The table lists the band gap, shear modulus and effective hole mass of 8 crystals that contain boron, calculated with PBEsol in VASP 6.6.1.

<table>
<tr><th>crystal</th><th>band gap (eV)</th><th>shear modulus (GPa)</th><th>hole mass (mₑ)</th></tr>
<tr><td>KMgBO3 (P6_3/mmc)</td><td>4.082</td><td>45</td><td>1.249</td></tr>
<tr><td>LiPbBO4 (I-4)</td><td>1.394</td><td>34</td><td>2.565</td></tr>
<tr><td>LiAgB2Te4 (I-4)</td><td>1.341</td><td>22</td><td>0.311</td></tr>
<tr><td>Al2GaBAs4 (Pmm2)</td><td>0.660</td><td>48</td><td>0.190</td></tr>
<tr><td>B8P7N (P3m1)</td><td>0.585</td><td>170</td><td>0.368</td></tr>
<tr><td>GaB3As4 (P-43m)</td><td>0.396</td><td>90</td><td>0.202</td></tr>
<tr><td>B3BiSbAs (P3m1)</td><td>0.392</td><td>84</td><td>0.195</td></tr>
<tr><td>GaB2P3 (I-4m2)</td><td>0.355</td><td>101</td><td>0.249</td></tr>
</table>

The shear modulus ranges from 22 GPa for LiAgB2Te4 to 170 GPa for B8P7N. A tendency is seen for the band gap to be smaller where the shear modulus is higher. An exception to this tendency is KMgBO3: its shear modulus is higher than that of LiAgB2Te4 (45 GPa against 22 GPa), yet its band gap is larger (4.082 eV against 1.341 eV).